Surface energy and electron affinity of films that contain hydrogen

The table below lists the surface energy and electron affinity of 13 films that contain hydrogen, calculated with r2SCAN in GPAW.

| crystal | crystal structure | film | surface energy (J/m²) | electron affinity (eV) |
|---|---|---|---|---|
| SrGaSiH(11-20) | P3m1 | 6.3 Å | 0.93 | 3.86 |
| CaGaGeH(11-20) | P3m1 | 10.4 Å | 0.87 | 3.60 |
| SrAlSnH(11-20) | P3m1 | 4.5 Å | 0.77 | 3.33 |
| YH2Cl(11-20) | P6/mmm | 11.4 Å | 0.56 | 3.31 |
| NaLiSiH6(110) | F-43m | 7.5 Å | 0.41 | 2.65 |
| Na2PtH6(110) | Fm-3m | 7.7 Å | 0.32 | 2.32 |
| Li4PH(001) | I4_1/a | 15.1 Å | 0.71 | 1.78 |
| Li2HCl(11-20) | R-3m | 5.0 Å | 0.42 | 1.39 |
| NaHS(110) | P2_1/m | 8.7 Å | 0.17 | 1.38 |
| SrHBr(100) | P4/nmm | 6.3 Å | 0.56 | 1.24 |
| KH2N(100) | P4_2/ncm | 12.4 Å | 0.14 | 1.09 |
| KHF2(100) | I4/mcm | 13.7 Å | 0.28 | 0.84 |
| NaH(001) | rock salt | 21.5 Å | 0.25 | 0.61 |

Crystals with a larger electron affinity tend to have a higher surface energy as well. An exception is Na2PtH6(110): its electron affinity (2.32 eV) is larger than that of SrHBr(100) (1.24 eV), yet its surface energy (0.32 J/m²) is lower than that of SrHBr(100) (0.56 J/m²). The electron affinity ranges from 0.61 eV for NaH(001) to 3.86 eV for SrGaSiH(11-20).